The table below lists the mean nearest-neighbour distance, surface energy and density of states near the Fermi level of 10 films with (100) faces. All values were calculated with PBE in VASP 6.6.1.

| crystal | crystal structure | film | mean nearest-neighbour distance (Å) | surface energy (J/m²) | DOS within 0.2 eV of the Fermi level (states/eV per atom) |
|---|---|---|---|---|---|
| TaW(100) | P2/m | 6.6 Å | 2.666 | 3.32 | 1.261 |
| HfW(100) | Cmmm | 11.7 Å | 2.779 | 2.23 | 1.228 |
| TiCu(100) | P4/nmm | 4.7 Å | 2.586 | 1.99 | 1.150 |
| VCo2NiSi2(100) | Pmn2_1 | 5.4 Å | 2.279 | 2.29 | 0.952 |
| WMo6(100) | C2/m | 9.0 Å | 2.582 | 2.93 | 0.823 |
| ScAg2(100) | I4/mmm | 8.9 Å | 2.886 | 1.36 | 0.744 |
| TiSi2(100) | Fddd | 8.4 Å | 2.486 | 2.08 | 0.643 |
| LaNi2B2C(100) | I4/mmm | 3.8 Å | 1.828 | 1.69 | 0.584 |
| VO2(100) | rutile | 9.2 Å | 1.843 | 0.46 | 0.404 |
| CuAgAu2Sn2(100) | Immm | 8.1 Å | 2.725 | 0.62 | 0.317 |

The density of states near the Fermi level ranges from 0.317 states/eV per atom for CuAgAu2Sn2(100) to 1.261 states/eV per atom for TaW(100). In most cases, a higher density of states near the Fermi level goes together with a higher surface energy.

Compare HfW(100) and WMo6(100): the density of states near the Fermi level is higher for HfW(100) (1.228 states/eV per atom as opposed to 0.823 states/eV per atom), yet the surface energy of HfW(100) is lower, at 2.23 J/m² against 2.93 J/m². Taking the 3 crystals that contain tungsten as one group, their mean density of states near the Fermi level is 1.104 states/eV per atom. The remaining crystals have a mean of 0.685 states/eV per atom.